For 16 crystals of three elements, the table gives mean nearest-neighbour distance and band gap. The values come from r2SCAN0 calculations run in VASP. Unlike the other columns, the mean atomic mass needs no calculation beyond the formula.

| crystal | structure | mean atomic mass (u) | mean nearest-neighbour distance (Å) | band gap (eV) |
|---|---|---|---|---|
| CsNa2Bi | Heusler | 96.97 | 3.53 | 1.59 |
| Mg4SiGe | P4/mmm | 32.99 | 2.74 | 1.16 |
| ScInS2 | R-3m | 55.97 | 2.74 | 1.59 |
| ScRhTe | half-Heusler | 91.82 | 2.70 | 1.86 |
| GaAgTe2 | P-4m2 | 108.20 | 2.67 | 1.43 |
| CdHg2Se3 | Cmc2_1 | 125.08 | 2.65 | 1.35 |
| ScRhSe | half-Heusler | 75.61 | 2.60 | 0.92 |
| ScRhS | half-Heusler | 59.98 | 2.54 | 1.21 |
| GaAgSe2 | P-4m2 | 83.88 | 2.47 | 1.93 |
| YGaN2 | R-3m | 46.66 | 2.24 | 3.59 |
| BaSnO3 | cubic perovskite | 60.81 | 2.22 | 4.06 |
| CuBSe2 | I-42d | 58.07 | 2.15 | 3.23 |
| Sc3AlN4 | P-43m | 27.23 | 2.00 | 4.76 |
| SrSiO3 | cubic perovskite | 32.74 | 1.97 | 6.32 |
| ScAlN2 | P-4m2 | 24.99 | 1.96 | 4.32 |
| ScAl3N4 | P-43m | 22.74 | 1.92 | 5.53 |

Crystals with a larger mean nearest-neighbour distance mostly have a smaller band gap. CsNa2Bi and ScRhSe go against this: CsNa2Bi has the larger mean nearest-neighbour distance of the two (3.53 Å against 2.60 Å), yet its band gap is larger, 1.59 eV against 0.92 eV. The series ScRhS 2.54 Å, ScRhSe 2.60 Å, ScRhTe 2.70 Å replaces one element by the next one down its group. The mean nearest-neighbour distance grows at each step. Of all entries, CsNa2Bi has the largest mean nearest-neighbour distance (3.53 Å) and ScAl3N4 the smallest (1.92 Å).